Crystals that contain scandium compared by mean nearest-neighbour distance, formation energy and minimum direct gap

Tabulated are calculated mean nearest-neighbour distance, formation energy and minimum direct gap (PBE, VASP) for 9 crystals that contain scandium. Mean atomic masses derive from the chemical formulas, not from the calculations.

| crystal | mean atomic mass (u) | mean nearest-neighbour distance (Å) | formation energy (eV/atom) | minimum direct gap (eV) |
|---|---|---|---|---|
| Sc2ZrPbO6 (R32) | 48.43 | 2.066 | -2.822 | 2.5 |
| Sc2CdO4 (I-4) | 38.05 | 2.029 | -2.610 | 2.9 |
| ScInS3 (Cm) | 51.19 | 2.537 | -1.155 | 1.1 |
| NaScTi2O6 (I-42m) | 25.97 | 2.034 | -2.909 | 2.1 |
| ScTaPb2O6 (Pmm2) | 73.63 | 2.061 | -2.360 | 2.8 |
| K3ScI6 (Fm-3m) | 92.37 | 3.237 | -1.433 | 2.4 |
| Y3Sc2AlN6 (P2/m) | 38.97 | 2.278 | -1.565 | 0.3 |
| Sc2AlGaN4 (C2/m) | 30.33 | 2.140 | -1.198 | 1.6 |
| Sc3InN4 (P4/mmm) | 38.21 | 2.246 | -1.326 | 0.3 |

K3ScI6 has the largest mean nearest-neighbour distance (3.237 Å), Sc2CdO4 the smallest (2.029 Å). A larger mean nearest-neighbour distance tends to go with a higher formation energy. Compared with Sc2AlGaN4, K3ScI6 has a larger mean nearest-neighbour distance, 3.237 Å against 2.140 Å, but a lower formation energy, -1.433 eV/atom against -1.198 eV/atom.